The table below lists the density and volume per atom I have calculated so far for 16 crystals that contain palladium, using PET-MAD-S 1.6 in UPET. The mean atomic mass column is taken from the formulas and not from any of the runs.

```
crystal            density (g/cm³)  volume per atom (Å³)  mean atomic mass (u)
BaPd2GeP (P4mm)              7.410                 20.34                 90.75
Cs4PdPtC4 (P-3m1)            5.022                 29.14                 88.12
CaZrPd4Bi2 (R-3m)            9.825                 20.60                121.87
LiAuPd2 (Heusler)           11.352                 15.24                104.19
PdBi (CsCl type)            12.323                 21.25                157.70
Pd6SiGe2 (P-6)              10.119                 14.80                 90.21
Ti2Pd (I4/mmm)               7.010                 15.96                 67.38
CoPd3Si4 (Pm)                7.330                 13.89                 61.32
CuPd2Sn (P-6m2)              9.129                 17.97                 98.77
ZnPdP4 (Pc)                  4.806                 17.03                 49.28
Pd3PtSi3Ge (Pm)              9.169                 15.20                 83.90
AuPd (CsCl type)            15.298                 16.47                151.69
PdPtSi4 (R-3m)               7.537                 15.20                 68.97
LiGaPdF6 (P-31c)             4.835                 11.34                 33.01
Al3Pd4Ge (R3)                8.243                 14.59                 72.41
TiPd (R-3m)                  8.263                 15.50                 77.14
```

Broadly, a crystal with a higher mean atomic mass also has a higher density in these results. The trend does not hold for Cs4PdPtC4 and PdPtSi4. Although the mean atomic mass of Cs4PdPtC4 is higher (88.12 u compared with 68.97 u), its density of 5.022 g/cm³ is lower than the 7.537 g/cm³ of PdPtSi4. I find Cs4PdPtC4 to be the less dense crystal despite its heavier atoms. Each atom takes up more room (29.14 Å³ for Cs4PdPtC4, 15.20 Å³ for PdPtSi4), and because density is the mean atomic mass divided by the volume per atom, the extra room outweighs the extra mass. Of the crystals in the table, AuPd has the highest density (15.298 g/cm³) and ZnPdP4 the lowest density (4.806 g/cm³).

I should add that these calculations say nothing about whether every one of these crystals can be made. Some exist only on paper.